The table lists mean nearest-neighbour distance and density for 9 crystals of two elements, calculated with SevenNet-l3i5 in SevenNet.

```
crystal  structure  mean nearest-neighbour distance (Å)  density (g/cm³)
Ga2O3         Pbcn                               1.9652             6.34
VF2         rutile                               2.1117             3.72
Y2O3          R-3c                               2.2535             5.01
AlCo          Pnma                               2.4258             5.86
Fe4Co       I4/mmm                               2.4501             7.95
Fe5Mo3       Im-3m                               2.5370             9.36
Pd3Sn        Fm-3m                               2.7813            10.98
Zr2Ga       I4/mcm                               2.8363             6.80
ErSb     rock salt                               3.0783             8.23
```

On the whole, the density is higher where the mean nearest-neighbour distance is larger. Y2O3 is an exception: its mean nearest-neighbour distance is larger than that of Ga2O3 (2.2535 Å against 1.9652 Å), yet its density is lower (5.01 g/cm³ against 6.34 g/cm³). Another exception: Zr2Ga exceeds Fe5Mo3 in mean nearest-neighbour distance (2.8363 Å against 2.5370 Å), while its density of 6.80 g/cm³ is lower than the 9.36 g/cm³ of Fe5Mo3.